### Calculated maximum atomic spin moment, gap between filled and empty levels and distance to the site's neighbours of point defects in crystals that contain selenium

Calculated values of the maximum atomic spin moment, gap between filled and empty levels and distance to the site's neighbours are reported here for 6 point defects in crystals that contain selenium. All calculations used PBEsol as implemented in VASP.

| crystal | crystal structure | defect | max. spin moment of an atom (μB) | gap between filled and empty levels (eV) | mean distance to neighbours (Å) |
|---|---|---|---|---|---|
| GaAgSe2 | I-42d | 6.25% Sb | 0.2 | 0.00 | 2.6357 |
| VCu3Se4 | P-43m | Zn-doped, cell of 32 atoms | 0.5 | 0.00 | 2.4262 |
| GaCuSe2 | I-42d | Mo-doped, cell of 32 atoms | 0.8 | 0.00 | 2.4232 |
| MoSe2 | – | 25% Fe, sheet | 1.9 | 0.02 | 2.4369 |
| Al2TeSe | – | Bi-doped, sheet, cell of 36 atoms | 0.2 | 0.17 | 2.7018 |
| MgSe2 | Pa-3 | I-doped, cell of 24 atoms | 0.4 | 0.27 | 2.8495 |

Crystals with a larger distance to the site's neighbours tend to have a larger gap between filled and empty levels as well. The tendency does not hold for GaAgSe2 with 6.25% Sb compared with MoSe2 with 25% Fe. Although the distance to the site's neighbours of GaAgSe2 with 6.25% Sb is larger, 2.6357 Å as opposed to 2.4369 Å, its gap between filled and empty levels of 0.00 eV is smaller than the 0.02 eV of MoSe2 with 25% Fe.